The table lists the minimum direct gaps of 12 crystals of three elements, calculated with LDA in FLEUR. The structures are relaxed with PBE first and then used as they are. The mean atomic mass column reflects the formula of each crystal, not a computed value.

| crystal | structure | minimum direct gap (eV) | mean atomic mass (u) |
|---|---|---|---|
| CaMg2Bi2 | P-3m1 | 0.350 | 101.33 |
| GaB3P4 | P-43m | 0.353 | 28.26 |
| PbTiO3 | R32 | 0.535 | 60.61 |
| ScBiN2 | C2/m | 0.890 | 70.49 |
| GaAlP2 | R3m | 0.985 | 39.66 |
| Rb2Sn2O3 | R-3m | 1.152 | 65.19 |
| MgZnTe2 | P-4m2 | 1.270 | 86.22 |
| CsAu3O2 | P-3m1 | 1.910 | 125.97 |
| ScInO3 | P6_3/mmc | 2.088 | 41.55 |
| Li2HfN2 | P-3m1 | 2.551 | 44.08 |
| HfSiO4 | I4_1/a | 4.863 | 45.10 |
| CaClF | P6_3/mmc | 5.209 | 31.51 |

CaClF has the largest minimum direct gap in the table, at 5.209 eV, and CaMg2Bi2 the smallest, at 0.350 eV. These results do not tie the minimum direct gap to the mean atomic mass in any consistent way.